The table below lists distance to the site's neighbours, maximum gap near the Fermi level and change in volume per atom for 9 phosphorus-doped crystals that contain germanium. All values were calculated with r2SCAN in the unnamed plane-wave code.

```json
[
  {"crystal": "CaTiGeO5", "crystal structure": "C2/c", "defect": "P-doped, cell of 32 atoms", "mean distance to neighbours (Å)": 2.1640, "max. gap near the Fermi level (eV)": 1.21, "change in volume (%)": 4.08},
  {"crystal": "ZnCu2GeS4", "crystal structure": "Pmn2_1", "defect": "P-doped, cell of 32 atoms", "mean distance to neighbours (Å)": 2.2528, "max. gap near the Fermi level (eV)": 0.84, "change in volume (%)": 0.20},
  {"crystal": "Si9Ge", "crystal structure": "Cm", "defect": "P-doped, cell of 30 atoms", "mean distance to neighbours (Å)": 2.3414, "max. gap near the Fermi level (eV)": 0.81, "change in volume (%)": -0.85},
  {"crystal": "GeNi2O4", "crystal structure": "spinel", "defect": "P-doped, cell of 56 atoms", "mean distance to neighbours (Å)": 2.1368, "max. gap near the Fermi level (eV)": 0.73, "change in volume (%)": 2.19},
  {"crystal": "SiGe", "crystal structure": "P1", "defect": "P-doped, cell of 48 atoms", "mean distance to neighbours (Å)": 2.3606, "max. gap near the Fermi level (eV)": 0.66, "change in volume (%)": -0.61},
  {"crystal": "Si2Ge3Sn", "crystal structure": "I-4m2", "defect": "P-doped, +1% biaxial strain in the (001) plane, cell of 30 atoms", "mean distance to neighbours (Å)": 2.4855, "max. gap near the Fermi level (eV)": 0.35, "change in volume (%)": -0.51},
  {"crystal": "Ge3Sn", "crystal structure": "P3m1", "defect": "P-doped, cell of 36 atoms", "mean distance to neighbours (Å)": 2.4685, "max. gap near the Fermi level (eV)": 0.30, "change in volume (%)": -0.13},
  {"crystal": "Ge2SnTe2Se", "crystal structure": "Cm", "defect": "P-doped, cell of 24 atoms", "mean distance to neighbours (Å)": 2.8609, "max. gap near the Fermi level (eV)": 0.24, "change in volume (%)": -4.21},
  {"crystal": "Ge2BiSbTe5", "crystal structure": "Cm", "defect": "P-doped, cell of 36 atoms", "mean distance to neighbours (Å)": 2.8196, "max. gap near the Fermi level (eV)": 0.22, "change in volume (%)": -1.53}
]
```

Among these crystals, P-doped Ge2SnTe2Se has the largest distance to the site's neighbours (2.8609 Å) and P-doped GeNi2O4 the smallest (2.1368 Å). The distance to the site's neighbours and the maximum gap near the Fermi level broadly move in opposite directions: where the distance to the site's neighbours is larger, the maximum gap near the Fermi level is mostly smaller. P-doped ZnCu2GeS4 and P-doped GeNi2O4 go against this trend: P-doped ZnCu2GeS4 has the larger distance to the site's neighbours of the two (2.2528 Å against 2.1368 Å), yet its maximum gap near the Fermi level is larger (0.84 eV against 0.73 eV). The distance to the site's neighbours hardly separates P-doped CaTiGeO5 (2.1640 Å) from P-doped GeNi2O4 (2.1368 Å), whereas the maximum gap near the Fermi level does (1.21 eV versus 0.73 eV). The mean distance to the site's neighbours comes to 2.6050 Å across the 3 crystals that contain tin, and to 2.3459 Å across the others.